Lattice parameter a and band gap of crystals of space group P4/nmm that contain arsenic

Calculated lattice parameter a and band gap for 6 crystals of space group P4/nmm that contain arsenic. Method LAK, program VASP.

| crystal | a (Å) | band gap (eV) |
|---|---|---|
| NiRhAs | 3.639 | 0.0 |
| NiIrAs | 3.658 | 0.0 |
| NiPtAs | 3.812 | 0.0 |
| NaZnAs | 4.191 | 1.1 |
| BaZnAsF | 4.282 | 0.8 |
| KMgAs | 4.546 | 2.0 |

Where the band gap is larger, the lattice parameter a is mostly larger too. Exception: NaZnAs has the larger band gap (1.1 eV vs 0.8 eV for BaZnAsF), but its lattice parameter a is smaller (4.191 Å vs 4.282 Å).